Calculations with RPBE, run in GPAW, provide the band gaps of the 10 crystals of four elements below. Before these calculations, a relaxation with PBE fixed the crystal structures. The calculations do not produce the mean atomic mass. The formula alone determines it.

| crystal | mean atomic mass (u) | band gap (eV) |
|---|---|---|
| ScTaInC (P-6m2) | 88 | 0.0 |
| CdHgTeSe (I-4m2) | 130 | 0.0 |
| AuPbOF (P4/nmm) | 110 | 0.0 |
| Ba2NbAlO6 (Pmm2) | 49 | 0.6 |
| Mg4Te2SeS (P4/mmm) | 58 | 0.9 |
| TaAlPb2O6 (Pmm2) | 72 | 1.6 |
| Li3PSeS3 (Cm) | 28 | 2.6 |
| BaSrZr2O6 (Amm2) | 50 | 3.3 |
| LaTiTaO6 (P312) | 52 | 3.5 |
| Mg2SiGeO6 (R3) | 25 | 4.5 |

The table shows a tendency for the mean atomic mass to be lower when the band gap is larger. One exception involves TaAlPb2O6 and Ba2NbAlO6. The band gap of TaAlPb2O6 (1.6 eV) exceeds that of Ba2NbAlO6 (0.6 eV), while its mean atomic mass (72 u) is higher than that of Ba2NbAlO6 (49 u). A further exception involves LaTiTaO6 and Li3PSeS3: LaTiTaO6 has the larger band gap (3.5 eV against 2.6 eV), yet its mean atomic mass of 52 u is higher than the 28 u of Li3PSeS3.